**Formation energy, elastic constant C12, elastic constant C33 and elastic constant C11 for crystals that contain iridium**

The table lists 14 crystals that contain iridium. For each, it gives the formation energy, elastic constant C12, elastic constant C33 and elastic constant C11. The values were calculated with SevenNet-l3i5 in SevenNet. Whether each crystal can be made was not settled by these calculations. Some are paper crystals only.

```
crystal     structure  formation energy (eV/atom)  C12 (GPa)  C33 (GPa)  C11 (GPa)
Co2PtIr         I-4m2                      −0.042        273        382        307
AlNiRhIr          R3m                      −0.326        269        368        292
Pd2IrRuGe2      P-6m2                      −0.188        248        316        245
Cu2PtIr           R3m                       0.022        205        331        387
NiIrGe       P6_3/mmc                      −0.211        199        328        328
Co12PdIr3       P-6m2                       0.035        195        380        327
AlNiCuIr          R3m                      −0.217        194        293        322
AlCuIrRu         P4mm                      −0.176        167        247        261
Al2CoIr        P4/mmm                      −0.817        162        317        287
NiIrRu2Si8        R3m                      −0.420        143        257        165
CoIrSi2Ge2       R-3m                      −0.304        127        228        159
CoIr2Si6        P-3m1                      −0.498        124        256        158
Sc2V2CuIr      P4/mmm                      −0.169         88        139        142
NaLaIrO4         I4mm                      −1.831         57        229        241
```

- Of all the crystals, Co2PtIr reached the highest elastic constant C12: 273 GPa. NaLaIrO4 had the lowest elastic constant C12: 57 GPa.
- A higher elastic constant C12 generally went with a higher elastic constant C33. This was a tendency, not a strict rule.
- Pd2IrRuGe2 went against this. Its elastic constant C12 was higher than that of Co12PdIr3 (248 GPa against 195 GPa). Yet its elastic constant C33 was lower: 316 GPa against 380 GPa.